Here we collect the longitudinal speed of sound and c-axis lattice thermal conductivity at 300 K of 12 crystals of space group R-3. The values come from calculations with PBEsol, run in VASP.

| crystal | longitudinal speed of sound (km/s) | c-axis lattice thermal conductivity at 300 K (W/(m K)) |
|---|---|---|
| MgSiO3 | 9.9 | 19.04 |
| MgSnB2O6 | 7.6 | 11.46 |
| CaMgC2O6 | 7.4 | 5.96 |
| LiAlC2O6 | 7.3 | 3.91 |
| CaSnB2O6 | 7.0 | 7.10 |
| MgSnO3 | 6.8 | 12.66 |
| KAlC2O6 | 6.5 | 1.66 |
| SrSnB2O6 | 6.3 | 5.36 |
| CaCdC2O6 | 5.9 | 3.01 |
| RbAlC2O6 | 5.9 | 1.64 |
| CsAlC2O6 | 5.5 | 1.41 |
| CdSnO3 | 5.4 | 5.92 |

Crystals with a higher longitudinal speed of sound mostly have a higher c-axis lattice thermal conductivity at 300 K as well. KAlC2O6 and CdSnO3 break the pattern. The longitudinal speed of sound is 6.5 km/s for KAlC2O6 and 5.4 km/s for CdSnO3. The c-axis lattice thermal conductivity at 300 K is 1.66 W/(m K) for KAlC2O6 and 5.92 W/(m K) for CdSnO3, so that of KAlC2O6 is lower.